# How crystals that contain tin compare: volume per atom, formation energy and density

UPET was used to compute the volume per atom, formation energy and density of 18 crystals that contain tin with PET-OMAD-S. The table collects the results. The mean atomic mass is not a calculated result. It follows directly from each formula.

| crystal | volume per atom (Å³) | formation energy (eV/atom) | density (g/cm³) | mean atomic mass (u) |
|---|---|---|---|---|
| SiGeSnN4 (I2_12_12_1) | 11.84 | -0.3599 | 5.521 | 39 |
| SiSnC (Cm) | 16.58 | 0.5036 | 5.301 | 53 |
| Si7Sn3 (I-4m2) | 23.78 | 0.1060 | 3.859 | 55 |
| Ge2SnC2 (R3m) | 15.35 | 0.8169 | 6.232 | 58 |
| Na4AlAgSn2 (C2/m) | 25.99 | -0.1291 | 3.708 | 58 |
| Si3Ge4Sn (P3m1) | 22.91 | 0.0665 | 4.471 | 62 |
| Si3Ge3Sn2 (Cm) | 24.20 | 0.0649 | 4.628 | 67 |
| Cu2ZnSnSe4 (I-4) | 22.63 | -0.3674 | 5.752 | 78 |
| Ge3Sn (R3m) | 25.70 | 0.0457 | 5.437 | 84 |
| YNbV5Sn6 (Cmm2) | 18.47 | -0.2976 | 7.945 | 88 |
| SiSn8C (Imm2) | 28.64 | 0.3568 | 5.738 | 99 |
| Sn3PbSe4 (Pm-3m) | 26.85 | -0.4632 | 6.798 | 110 |
| CdAg5Sn2 (Pmm2) | 18.73 | -0.0335 | 9.855 | 111 |
| BaSn3 (P6_3/mmc) | 30.64 | -0.5216 | 6.686 | 123 |
| SnPb4Se5 (R-3m) | 28.02 | -0.5117 | 7.954 | 134 |
| AuSn4 (Ccce) | 24.80 | -0.1135 | 8.998 | 134 |
| PdPtSnBi (P3m1) | 21.11 | -0.4199 | 12.376 | 157 |
| LuAuSn (half-Heusler) | 23.64 | -0.8158 | 11.486 | 164 |

In most cases, the crystal with the higher mean atomic mass also has the higher density. The tendency does not hold for Si3Ge4Sn and SiGeSnN4. With 62 u against 39 u, Si3Ge4Sn has the higher mean atomic mass, but with 4.471 g/cm³ against 5.521 g/cm³, its density is lower. Si3Ge4Sn has the heavier atoms, but it is still less dense than SiGeSnN4. Density is the mean atomic mass over the volume per atom. The volume per atom of Si3Ge4Sn is 22.91 Å³, and that of SiGeSnN4 is 11.84 Å³. The larger volume decides the matter. The 6 crystals that contain silicon have a mean density of 4.920 g/cm³. The others average 7.769 g/cm³.